### Results for crystals of three elements: density, mean nearest-neighbour distance and formation energy

The following table holds calculated density, mean nearest-neighbour distance and formation energy for 7 crystals of three elements. The calculations used r2SCAN and were run in VASP. The mean atomic mass requires no calculation of the crystal. It follows from the formula alone.

| crystal | structure | density (g/cm³) | mean atomic mass (u) | mean nearest-neighbour distance (Å) | formation energy (eV/atom) |
|---|---|---|---|---|---|
| AlPO4 | C222_1 | 2.292 | 20.3 | 1.5588 | −2.92 |
| AgPO3 | R3m | 4.520 | 37.4 | 1.6787 | −1.41 |
| In4BiP3 | P-43m | 5.525 | 95.1 | 2.6258 | −0.22 |
| Zr2GeO6 | I4/mmm | 6.212 | 39.0 | 2.1518 | −2.79 |
| Zr4C3N | Pm-3m | 6.716 | 51.9 | 2.3407 | −1.35 |
| Nb2CN | I4/mmm | 7.980 | 53.0 | 2.1888 | −0.95 |
| Al3Cu3Ru4 | Cm | 8.581 | 67.6 | 2.5540 | −0.17 |

The mean nearest-neighbour distance ranges from 1.5588 Å for AlPO4 to 2.6258 Å for In4BiP3. In most cases, where the mean nearest-neighbour distance is larger, the mean atomic mass is higher too. The tendency does not hold for Zr4C3N and Nb2CN. Although Zr4C3N has a larger mean nearest-neighbour distance (2.3407 Å, compared with 2.1888 Å), its mean atomic mass is lower: 51.9 u against 53.0 u.